# Table of effective electron mass, volume per atom and longitudinal speed of sound for crystals of three elements

For 12 crystals of three elements, the effective electron mass, volume per atom and longitudinal speed of sound were calculated with WC in SIESTA and are given in the table.

```
crystal                electron mass (mₑ)  volume per atom (Å³)  longitudinal speed of sound (km/s)
NbAlO4 (P2/c)                         1.4                 10.08                                8.12
Al2InF9 (P-3m1)                       0.6                 13.85                                7.09
ZrRuTe (half-Heusler)                 0.4                 20.77                                5.31
KNa3O2 (Pn-3m)                        0.3                 16.42                                5.21
Sr3PbO4 (Pm-3m)                       0.3                 17.04                                5.19
Cs2BrCl (Heusler)                     0.3                 35.55                                2.89
LiAg2Br3 (Cmmm)                       0.2                 22.71                                3.25
HfCdN2 (I4_1/amd)                     0.2                 12.59                                5.46
MgZnS2 (P3m1)                         0.2                 21.42                                5.56
Na4HgAs2 (R-3m)                       0.2                 27.87                                3.16
AlInS3 (R3c)                          0.1                 19.62                                5.89
Zn3CdO4 (P-43m)                       0.1                 12.79                                5.89
```

Crystals with a larger volume per atom tend to have a lower longitudinal speed of sound. MgZnS2 does not follow this tendency. Compared with KNa3O2, it has the larger volume per atom (21.42 Å³ against 16.42 Å³), but the higher longitudinal speed of sound (5.56 km/s against 5.21 km/s). The tendency is likewise not followed by AlInS3 when compared with HfCdN2. With 19.62 Å³ against 12.59 Å³, the volume per atom of AlInS3 is larger, while its longitudinal speed of sound of 5.89 km/s is higher than the longitudinal speed of sound of 5.46 km/s found for HfCdN2. The highest longitudinal speed of sound in the table is found for NbAlO4 (8.12 km/s), the lowest for Cs2BrCl (2.89 km/s). The 3 crystals that contain aluminium have a mean longitudinal speed of sound of 7.03 km/s, the others one of 4.66 km/s.